Computed mean nearest-neighbour distance, density and formation energy across crystals that contain tin

Calculated mean nearest-neighbour distance, density and formation energy for 9 crystals that contain tin (LDA, VASP 6.6.1). Mean atomic mass comes straight from the formula, not from the calculations.

| crystal | mean nearest-neighbour distance (Å) | mean atomic mass (u) | density (g/cm³) | formation energy (eV/atom) |
|---|---|---|---|---|
| BaZr2SnO6 (Pmm2) | 2.1426 | 53.4 | 6.23 | -3.249 |
| SiSnPb2O8 (Immm) | 1.9099 | 57.4 | 8.05 | -1.803 |
| PdSn2 (fluorite) | 2.7692 | 114.6 | 8.73 | -0.447 |
| Li2AgAuSn2 (P-6m2) | 2.7696 | 92.7 | 8.34 | -0.379 |
| Ge4SnTe2S3 (I4mm) | 2.6008 | 76.1 | 5.55 | -0.220 |
| SnSe2 (P6_3/mmc) | 2.7938 | 92.2 | 6.49 | -0.181 |
| Ti2Fe4SnC (P4/mmm) | 2.3973 | 56.2 | 8.37 | 0.042 |
| Si7Ge3SnC5 (Cm) | 2.0127 | 37.1 | 4.37 | 0.384 |
| Hf2Sn2Pb3C3 (R3m) | 2.3802 | 125.2 | 10.21 | 0.962 |

Of all entries, Hf2Sn2Pb3C3 shows the highest density (10.21 g/cm³) and Si7Ge3SnC5 the lowest (4.37 g/cm³). On the whole, crystals with a higher density also have a higher mean atomic mass, though not without exception. Compare Ti2Fe4SnC with SnSe2: Ti2Fe4SnC has the higher density (8.37 g/cm³ against 6.49 g/cm³) but the lower mean atomic mass (56.2 u against 92.2 u). Volume per atom: 23.6 Å³ for SnSe2, 11.2 Å³ for Ti2Fe4SnC. The extra room taken by each atom in SnSe2 outweighs their greater mass, which makes it the less dense crystal. For Li2AgAuSn2 and Ti2Fe4SnC the density is almost equal (8.34 g/cm³, 8.37 g/cm³), while the mean atomic mass is 92.7 u for the first and 56.2 u for the second.